Here 7 sheets that contain bismuth are listed with effective electron mass and minimum direct gap. These values were calculated in the unnamed plane-wave code with r2SCAN.

<table>
<tr><th>crystal</th><th>electron mass (mₑ)</th><th>minimum direct gap (eV)</th></tr>
<tr><td>ScBiSb2S6</td><td>0.288</td><td>1.8</td></tr>
<tr><td>ScBiSb2Se6</td><td>0.226</td><td>1.6</td></tr>
<tr><td>Bi2Se3</td><td>0.159</td><td>1.5</td></tr>
<tr><td>Bi6Te4Se4S</td><td>0.122</td><td>1.5</td></tr>
<tr><td>ScBiSb2Te6</td><td>0.260</td><td>1.3</td></tr>
<tr><td>Pb3BiSb5Te12</td><td>0.113</td><td>1.2</td></tr>
<tr><td>Sn2BiPCl2</td><td>0.110</td><td>0.7</td></tr>
</table>

The table shows a tendency. As the effective electron mass grows, the minimum direct gap mostly grows as well. Compare ScBiSb2Te6 with Bi2Se3. The effective electron mass of ScBiSb2Te6 is larger: 0.260 mₑ against 0.159 mₑ. The minimum direct gap of ScBiSb2Te6 is smaller: 1.3 eV against 1.5 eV. Crystals that contain scandium number 3. Their effective electron mass averages 0.258 mₑ. The rest average 0.126 mₑ.